### Density of states near the Fermi level and change in volume per atom of point defects in crystals that contain arsenic

Using VASP 6.6.1 with PBEsol, we computed the density of states near the Fermi level and change in volume per atom of 12 point defects in crystals that contain arsenic. The table gives the values.

| crystal | crystal structure | defect | DOS within 0.4 eV of the Fermi level (states/eV per atom) | change in volume (%) |
|---|---|---|---|---|
| GaInAsN | Pmm2 | 12.5% Si, −2% biaxial strain in the (100) plane | 0.181 | -2.0 |
| Na2Zn2SbAs | P4mm | 25% Li | 0.156 | -1.1 |
| ZrCuSiAs | P4/nmm | Ta-doped, cell of 32 atoms | 0.234 | -0.8 |
| AlGaAsN | P3m1 | 11.1% S | 0.110 | -0.3 |
| Nb2AsC | P6_3/mmc | N-doped, cell of 32 atoms | 0.368 | -0.2 |
| GaPd5As | P4/mmm | Zn-doped, cell of 28 atoms | 0.212 | 0.0 |
| AlGa3Sb2As2 | R3m | 25% Ge | 0.150 | 0.0 |
| B2AsN | C2/m | 12.5% O, +3% biaxial strain in the (010) plane | 0.111 | 0.5 |
| Ga3SbAsP | P3m1 | Bi-doped, cell of 24 atoms | 0.069 | 0.9 |
| FeNiAs4 | R-3m | Ru-doped, cell of 24 atoms | 0.556 | 1.6 |
| AlGa3As2N2 | P3m1 | 12.5% Te | 0.152 | 2.6 |
| AlInAs2 | P-3m1 | 25% Sn | 0.347 | 6.8 |

Across the table, the density of states near the Fermi level gave no clear indication of the change in volume per atom. The largest change in volume per atom in the table was found for AlInAs2 with 25% Sn, at 6.8 %. The smallest change in volume per atom was that of GaInAsN with 12.5% Si, at -2.0 %.